Calculated density of states near the Fermi level and change in volume per atom for point defects in crystals that contain platinum

The table lists density of states near the Fermi level and change in volume per atom for 16 point defects in crystals that contain platinum. We compute every value with r2SCAN, running the unnamed code.

```
crystal      crystal structure                      defect  DOS within 0.4 eV of the Fermi level (states/eV per atom)  change in volume (%)
AgPtBi2                  P-3m1  Si-doped, cell of 36 atoms                                                        0.3                -1.863
Pt2Si                    P-62m                    5.56% Ni                                                        0.2                -0.920
Pt2Bi3Sb                   R-3  Al-doped, cell of 24 atoms                                                        0.4                -0.865
FeNi4Pd2Pt                P4mm  Ir-doped, cell of 32 atoms                                                        0.9                -0.157
AlPt2                     Pnma                    6.25% Pd                                                        0.3                -0.116
Pt2Bi3                P6_3/mmc                    4.17% Pb                                                        0.5                -0.075
Al4CuPt                   R-3m  Ge-doped, cell of 24 atoms                                                        0.3                 0.032
NaPt3B                  P6/mmm  Ga-doped, cell of 30 atoms                                                        0.2                 0.225
Pt2Si3Sn2C3               P3m1   B-doped, cell of 40 atoms                                                        0.2                 0.328
Y2ZnPt                  P4/mmm  Al-doped, cell of 32 atoms                                                        0.5                 0.367
ScInPdPt                 F-43m  Tl-doped, cell of 32 atoms                                                        0.5                 0.394
VPt3                Cu3Au type  Ag-doped, cell of 32 atoms                                                        0.8                 0.423
PtSn3P2                     P1                    8.33% Ge                                                        0.2                 0.517
SrGa2NiPt               P4/nmm  Au-doped, cell of 30 atoms                                                        0.5                 1.669
Pt8Si5Ge3                   Pm  Sb-doped, cell of 32 atoms                                                        0.3                 1.782
PtSi                      Pnma                    12.5% Pb                                                        0.2                 6.010
```

In this table, density of states near the Fermi level and change in volume per atom don't track each other in any clear way. PtSi with 12.5% Pb has the largest change in volume per atom in the table, 6.010 %, and Si-doped AgPtBi2 has the smallest, -1.863 %. Averaging the change in volume per atom over the 4 crystals that contain silicon gives 1.800 %. Over the remaining crystals it gives 0.046 %.